The following table gives surface energy, density of states near the Fermi level, work function and mean nearest-neighbour distance for each of 10 films that contain nickel, as calculated at the r2SCAN level in the unnamed code.

```
crystal         crystal structure    film  surface energy (J/m²)  DOS within 0.2 eV of the Fermi level (states/eV per atom)  work function (eV)  mean nearest-neighbour distance (Å)
VNi3(100)                  I4/mmm   5.3 Å                    3.0                                                        1.4               4.699                                2.413
NiCu(10-10)                  R-3m   4.3 Å                    2.2                                                        1.3               4.839                                2.369
Zr2Ni(101)                 I4/mcm   6.0 Å                    1.9                                                        1.1               3.540                                2.593
NbNi4P2(001)             P4_2/mnm   7.0 Å                    2.2                                                        0.7               4.728                                2.253
NiSi(001)                    Pnma   5.5 Å                    2.0                                                        0.6               4.324                                2.227
CoNiSiGe(010)              Pmn2_1  15.8 Å                    2.3                                                        0.5               4.757                                2.291
NiRuGe2(001)                 P2_1   9.5 Å                    1.9                                                        0.5               4.549                                2.375
TiNiSi4(11-20)               R-3m   9.1 Å                    1.6                                                        0.4               4.714                                2.327
NiSi2(110)               fluorite   5.8 Å                    1.4                                                        0.4               5.065                                2.312
NbAl5Ni2(100)              I4/mmm   7.9 Å                    1.9                                                        0.3               4.427                                2.467
```

- Of all entries, NbAl5Ni2(100) shows the lowest density of states near the Fermi level, 0.3 states/eV per atom, and VNi3(100) the highest, 1.4 states/eV per atom.
- When the crystals are compared pairwise, the one with the higher surface energy mostly has the higher density of states near the Fermi level too.
- An exception is found in CoNiSiGe(010) and Zr2Ni(101). The surface energy is 2.3 J/m² for CoNiSiGe(010) and 1.9 J/m² for Zr2Ni(101), so CoNiSiGe(010) has the higher surface energy, while its density of states near the Fermi level, 0.5 states/eV per atom, is lower than that of Zr2Ni(101), 1.1 states/eV per atom.
- Averaged over the 4 crystals that contain silicon, the density of states near the Fermi level is 0.5 states/eV per atom. For the remaining crystals the average is 0.9 states/eV per atom.